The table below lists the mean nearest-neighbour distance, density and Fermi velocity of 9 crystals that contain nickel, all calculated with BLYP in SIESTA 5.4.2.

```
crystal             mean nearest-neighbour distance (Å)  density (g/cm³)  mean Fermi velocity (×10⁵ m/s)
AlNi (CsCl type)                                   2.54             5.63                           7.058
TiAlNiCu (F-43m)                                   2.61             5.97                           3.095
CoNi (NiAs type)                                   2.51             8.69                           3.056
NiH (rock salt)                                    1.89             7.32                           3.860
NiSi (NiAs type)                                   2.40             5.34                           6.788
NiSi (P6_3/mmc)                                    2.30             4.44                           6.355
NiSi (zinc blende)                                 2.27             4.01                           8.014
NiCu (P4/mmm)                                      2.54             8.61                           2.767
NiSi (CsCl type)                                   2.50             5.96                           6.537
```

In most cases, a crystal with a higher Fermi velocity than another has a lower density. Among the departures from this tendency is AlNi. Its Fermi velocity of 7.058 ×10⁵ m/s exceeds the 6.355 ×10⁵ m/s of NiSi (P6_3/mmc), whereas its density (5.63 g/cm³) is higher than the 4.44 g/cm³ found for NiSi (P6_3/mmc). The crystals TiAlNiCu and CoNi have nearly the same Fermi velocity, 3.095 ×10⁵ m/s and 3.056 ×10⁵ m/s, yet their densities differ clearly, at 5.97 g/cm³ and 8.69 g/cm³.

It is typical of BLYP to give volumes somewhat larger than measured, leading to densities that are slightly too low.